## Computed formation energy and shear modulus across crystals that contain magnesium

This section collects formation energy and shear modulus for 13 crystals that contain magnesium. The values are results of PET-OMAD-S calculations carried out with UPET 0.3.1. Not every crystal considered here is necessarily one that can be made. The calculations do not decide this, and some of the structures exist only on paper.

```
crystal	formation energy (eV/atom)	shear modulus (GPa)
Mg4AlInB12 (Immm)	0.01	83
LuMg3Sc2 (P-3m1)	-0.01	23
MgCd3Ag4 (Im-3m)	-0.12	19
MgScAg2 (Heusler)	-0.29	30
Y2MgB6 (R-3m)	-0.44	131
MgAg2SnSe4 (I-42m)	-0.44	14
Mg4SiSn3N8 (R3m)	-0.48	63
Mg2ZnAsP (P3m1)	-0.50	31
MgCd2Te2S (I-4m2)	-0.58	13
MgZnW2N4 (Imm2)	-0.77	150
SrMg2As2 (P-3m1)	-0.96	35
Mg3Cd2Se2S3 (R3m)	-1.03	15
MgScSe2I (I-4m2)	-1.22	14
```

For these crystals, knowing the formation energy says little about the shear modulus. Averaged over the 3 crystals that contain selenium, the formation energy is -0.90 eV/atom. For the remaining crystals the average is -0.41 eV/atom.